### Maximum atomic spin moments of crystals of three elements

Take 6 crystals of three elements. Their maximum atomic spin moments were worked out with AM05 in Elk, and that is what the table shows. All crystal structures had been relaxed with PBEsol before these calculations were run. The mean atomic mass column is different from the others, since it comes straight from the formula rather than from any calculation.

```
crystal  structure  max. spin moment of an atom (μB)  mean atomic mass (u)
AlFe2Sn    Heusler                               0.2                    64
Mn3InN       Pm-3m                               1.1                    59
GdCo3B2     P6/mmm                               6.9                    59
Mn2TeSe      P-6m2                               3.8                    79
Co3InN       Pm-3m                               0.8                    61
CrNiSe2      P-3m1                               2.7                    67
```

If you run down the column, GdCo3B2 has the largest maximum atomic spin moment at 6.9 μB, and AlFe2Sn has the smallest at 0.2 μB. Sorting by mean atomic mass leaves the maximum atomic spin moments scattered, so for this set there is no clear link between them.